The table below lists the mean nearest-neighbour distance, minimum direct gap and ionisation energy of 9 films that contain antimony, calculated with r2SCAN in VASP 6.6.1.

| crystal | crystal structure | film | mean nearest-neighbour distance (Å) | minimum direct gap (eV) | ionisation energy (eV) |
|---|---|---|---|---|---|
| Al2SbP(11-20) | R3m | 4.1 Å | 2.375 | 2.2 | 5.772 |
| GaIn2Sb2As(11-20) | P3m1 | 4.4 Å | 2.612 | 1.7 | 5.124 |
| SrCuSb(11-20) | P6_3/mmc | 4.5 Å | 2.679 | 1.4 | 3.936 |
| CaMg2Sb2(10-11) | P-3m1 | 7.1 Å | 2.818 | 1.5 | 5.101 |
| Al3SbAs2(110) | – | 12 Å, Sb at the surface | 2.463 | 1.2 | 4.949 |
| Ga6SbAs5(10-10) | P31m | 6.1 Å | 2.445 | 1.4 | 5.407 |
| Al4SbAs2P(11-20) | P3m1 | 10.2 Å | 2.425 | 1.5 | 5.208 |
| Ga3In2Sb5(100) | Imm2 | 4.4 Å | 2.654 | 1.4 | 5.042 |
| Al2GaSb2As(100) | Imm2 | 10.7 Å | 2.516 | 1.3 | 5.149 |

CaMg2Sb2(10-11) came out with the largest mean nearest-neighbour distance, 2.818 Å, while Al2SbP(11-20) had the smallest mean nearest-neighbour distance, 2.375 Å. On the whole, the ionisation energy tended to be lower where the mean nearest-neighbour distance was larger. Comparing GaIn2Sb2As(11-20) with Al3SbAs2(110) gave an exception. GaIn2Sb2As(11-20) had a larger mean nearest-neighbour distance, 2.612 Å against 2.463 Å, and still an ionisation energy that was higher, 5.124 eV against 4.949 eV.